Band gap and ionisation energy of films with (100) faces: calculated values

The table below gives the band gap and ionisation energy of 12 films with (100) faces, calculated with PBEsol in VASP 6.6.1.

```
crystal,crystal structure,film,band gap (eV),ionisation energy (eV)
Ba2PbAs2(100),Cmc2_1,4.5 Å,1.1,2.57
K3AuGe4(100),Pmmn,16.4 Å,0.2,3.05
RbLiSe(100),P4/nmm,6.8 Å,1.9,4.03
Cs2NF(100),–,"7 Å, Cs at the surface",0.7,4.04
NbBiTe4(100),Pmn2_1,5.7 Å,0.4,4.88
InB2P3(100),Imm2,3.4 Å,1.5,5.49
Al2BAsP2(100),Imm2,9.2 Å,0.8,5.55
Sc2TeSe2(100),I-4m2,4.1 Å,1.3,5.73
PbHBrO(100),Pnma,3.6 Å,2.6,5.94
Li2GeO3(100),Cmc2_1,9.6 Å,3.7,6.23
HfSiO4(100),Pmn2_1,4.5 Å,2.9,6.45
HfTiO4(100),Pmn2_1,7.8 Å,3.9,7.43
```

The ionisation energy and the band gap tend to rise together: crystals with a higher ionisation energy mostly show a larger band gap. This does not hold for Al2BAsP2(100) and RbLiSe(100). The ionisation energy of Al2BAsP2(100) is higher, at 5.55 eV against 4.03 eV, but its band gap is smaller, at 0.8 eV against 1.9 eV. Of the crystals in the table, HfTiO4(100) has the highest ionisation energy, at 7.43 eV, and Ba2PbAs2(100) has the lowest ionisation energy, at 2.57 eV.